Below are 15 crystals that contain germanium with their transverse speed of sound and minimum optical phonon frequency. All values were calculated with SevenNet-l3i5 in SevenNet 0.13.0.

```
crystal	structure	transverse speed of sound (km/s)	min. optical phonon at Γ (cm⁻¹)
PdPtSiGe	Pm	1.66	35.20
NbSi2Ge4Pb	Pm	1.74	37.12
CdGeAsP	R3m	1.88	51.26
GeSnTeSe	R3m	1.59	53.89
ZrSi3Ge2C2	Pm	2.41	62.34
WSiGe	Cm	2.91	65.00
Co6Si5Ge	Pmm2	2.99	67.11
LuMgScGe2	Cmmm	2.28	67.65
WMoSi2Ge2	Cm	3.03	70.60
Hf3Co3SiGe2	P-6	2.29	73.58
FeRhGe	P-62m	2.17	88.21
Ni2SiGe	Pmc2_1	2.65	114.88
Ni5GeAs	P4/mmm	2.48	115.60
HfSi2GeO8	P2	3.77	124.45
ZrGeO4	Cmmm	4.25	139.41
```

The table suggests that the transverse speed of sound tends to be higher in crystals whose minimum optical phonon frequency is higher, at least as a rule. FeRhGe goes against this: its minimum optical phonon frequency is higher than that of WSiGe (88.21 cm⁻¹ against 65.00 cm⁻¹), yet its transverse speed of sound is lower (2.17 km/s against 2.91 km/s). The transverse speed of sound ranges from 1.59 km/s for GeSnTeSe up to 4.25 km/s for ZrGeO4.